The volume per atom, Drude plasma energy and product of resistivity and mean free path given here for 6 crystals that contain hafnium are results of PBEsol calculations run in VASP. Unlike the other columns, the mean atomic mass is not calculated but taken from the formula.

```
crystal           volume per atom (Å³)  Drude plasma energy (eV)  mean atomic mass (u)  resistivity × mean free path (×10⁻¹⁶ Ω m²)
Hf2TiSi3 (P-3m1)                 17.64                     2.569                  81.5                                       40.85
Hf2GaC (R-3m)                    15.81                     4.488                 109.7                                       16.51
HfTaNb2C2 (P3m1)                 14.18                     3.075                  94.9                                       15.81
HfVMoC2 (R3m)                    11.81                     3.850                  69.9                                       16.87
Hf2VC3 (Immm)                    11.09                     4.402                  74.0                                       12.74
HfTiCN (R3m)                     10.74                     6.151                  63.1                                        9.61
```

The volume per atom ranges from 10.74 Å³ for HfTiCN to 17.64 Å³ for Hf2TiSi3. Crystals with a larger volume per atom tend to have a larger product of resistivity and mean free path. An exception appears when Hf2GaC is compared with HfVMoC2. With a volume per atom of 15.81 Å³ against 11.81 Å³, Hf2GaC has the larger volume per atom, while its product of resistivity and mean free path (16.51 ×10⁻¹⁶ Ω m²) is smaller than that of HfVMoC2 (16.87 ×10⁻¹⁶ Ω m²).